# Calculated surface energy, mean nearest-neighbour distance, work function and density of states near the Fermi level of films with (110) faces

Here we collect 7 films with (110) faces. For each one the table gives the surface energy, mean nearest-neighbour distance, work function and density of states near the Fermi level, calculated with r2SCAN using the unnamed code.

\begin{tabular}{lrrrrrr}
\hline
crystal & crystal structure & film & surface energy (J/m²) & mean nearest-neighbour distance (Å) & work function (eV) & DOS within 0.2 eV of the Fermi level (states/eV per atom) \\
\hline
Ta2CN(110) & Cmc2\_1 & 12.4 Å & 2.9 & 2.166 & 2.95 & 0.43 \\
Al5Co2NiIr2(110) & P2/m & 10.6 Å & 2.8 & 2.433 & 4.43 & 0.52 \\
TiAlCoRu(110) & F-43m & 8.3 Å & 2.8 & 2.476 & 4.50 & 0.50 \\
Nb8Sn(110) & I4/mmm & 13.9 Å & 2.6 & 2.798 & 4.54 & 1.16 \\
TiSi(110) & Pnma & 4.7 Å & 1.9 & 2.460 & 4.42 & 0.79 \\
PtSi(110) & Pnma & 7.6 Å & 1.5 & 2.357 & 4.86 & 0.32 \\
RuO2(110) & rutile & 15.8 Å & 1.4 & 1.922 & 5.47 & 0.56 \\
\hline
\end{tabular}

RuO2(110) comes out on top in work function, at 5.47 eV, while Ta2CN(110) sits at the bottom with 2.95 eV. Crystals with a higher surface energy tend to have a smaller work function, though not in every case. Not every pair follows this. For TiAlCoRu(110) the surface energy is 2.8 J/m² and the work function is 4.50 eV. For TiSi(110) they are 1.9 J/m² and 4.42 eV. So the higher surface energy here comes with the larger work function.